We calculated the mean nearest-neighbour distance, density and formation energy for 14 crystals that contain lanthanum and collected the results in the table below. The method was MACE-MPA-0, and the program was MACE 0.3.16. Unlike the other columns, the mean atomic mass needed no calculation. We worked it out from the formula.

```
crystal,mean nearest-neighbour distance (Å),mean atomic mass (u),density (g/cm³),formation energy (eV/atom)
La2YSc3O9 (P3m1),2.2384,43.04,5.336,-3.492
SrLaScO4 (I4mm),2.1571,47.93,5.368,-3.413
La3AlO6 (Cm),2.1040,53.97,6.028,-3.408
NaLiLa2Ti4O12 (I4/mmm),2.0967,34.56,4.819,-3.177
LaTaO4 (P-4m2),2.1939,63.98,8.412,-3.092
Ba2LaIrO6 (R-3),2.2016,70.18,7.195,-2.450
LaTaPb2O6 (R-3),2.1804,83.03,8.627,-2.450
La2GePbO6 (I4/m),2.0709,65.36,7.425,-2.415
La3Sb2S (P-3m1),3.1362,115.39,6.044,-1.552
LaOs4P12 (Im-3),2.3725,74.80,7.898,-0.637
LaPd5 (P6/mmm),2.7927,111.83,9.700,-0.582
LaSnPb2 (P4/mmm),3.4607,168.00,9.428,-0.489
La2MnAl8 (P4/mmm),2.8572,49.87,4.086,-0.280
La2Cu2Ag (P4/mbm),2.8363,102.56,7.170,-0.218
```

Of all the crystals, La2Cu2Ag had the highest formation energy (-0.218 eV/atom), while La2YSc3O9 had the lowest (-3.492 eV/atom). As a rule, a larger mean nearest-neighbour distance went along with a higher formation energy in this table. The rule was a tendency, and it had exceptions. The trend did not hold for every pair. La2YSc3O9 had the larger mean nearest-neighbour distance (2.2384 Å against 2.0709 Å), yet its formation energy (-3.492 eV/atom) was lower than that of La2GePbO6 (-2.415 eV/atom). Averaged over the 8 crystals that contain oxygen, the formation energy was -2.987 eV/atom. Averaged over the others, it was -0.626 eV/atom.